How crystals of space group R3m compare: effective hole mass and density

Below are calculated effective hole mass and density for 18 crystals of space group R3m. The calculations used rev-vdW-DF2 and ran in CP2K.

| crystal | hole mass (mₑ) | density (g/cm³) |
|---|---|---|
| ScInN2 | 0.51 | 5.10 |
| SrCaBr2Cl2 | 0.93 | 3.37 |
| SiSnP2 | 0.42 | 3.31 |
| Si3Ge7 | 0.06 | 4.30 |
| ScGeBiTe4 | 0.23 | 6.31 |
| Ge4Se3S | 0.14 | 4.97 |
| InAlN2 | 0.29 | 5.33 |
| CdPb4Te4Se | 0.26 | 7.65 |
| SiGeP2 | 0.48 | 2.88 |
| SrCaBr3Cl | 0.87 | 3.62 |
| SrCaBrCl3 | 1.03 | 3.08 |
| MoSeS | 0.84 | 5.92 |
| LuGaO3 | 1.36 | 7.49 |
| WS2 | 0.66 | 7.66 |
| TiSiC2 | 1.42 | 3.52 |
| ZnPb3Se3S | 0.55 | 6.09 |
| Zn2Cd2Te3Se | 0.14 | 5.45 |
| ScAlO3 | 0.89 | 3.78 |

Knowing the effective hole mass of a crystal in this table tells you little about its density. At the top for density stands WS2, with 7.66 g/cm³. At the bottom stands SiGeP2, with 2.88 g/cm³. On average, the density is 3.36 g/cm³ for the 3 crystals that contain calcium, and 5.32 g/cm³ for the others.